Calculated surface energy, band gap and electron affinity for films that contain gallium

The table below lists the surface energy, band gap and electron affinity of 6 films that contain gallium, calculated with r2SCAN in VASP.

\begin{tabular}{lrrrrr}
\hline
crystal & crystal structure & film & surface energy (J/m²) & band gap (eV) & electron affinity (eV) \\
\hline
GaAlN2(100) & Pca2\_1 & 5.4 Å & 1.99 & 2.62 & 3.208 \\
Ga2InP3(10-10) & P6\_3mc & 3.4 Å & 0.54 & 2.27 & 3.253 \\
AlGa3PN3(010) & Cm & 5.0 Å & 1.19 & 1.70 & 3.833 \\
Ga3AsN2(010) & Cmc2\_1 & 8.9 Å & 1.09 & 1.52 & 3.886 \\
AlGaIn4As6(010) & Cm & 12.6 Å & 0.60 & 1.07 & 4.012 \\
Ga2InSbAs2(100) & Imm2 & 6.3 Å & 0.58 & 0.46 & 4.521 \\
\hline
\end{tabular}

GaAlN2(100) has the largest band gap in the table, at 2.62 eV, and Ga2InSbAs2(100) the smallest, at 0.46 eV. If you rank the crystals by electron affinity, you get the ranking by band gap turned upside down, with no exceptions. On average, the band gap comes to 1.02 eV for the 3 crystals that contain arsenic and to 2.20 eV for the remaining ones.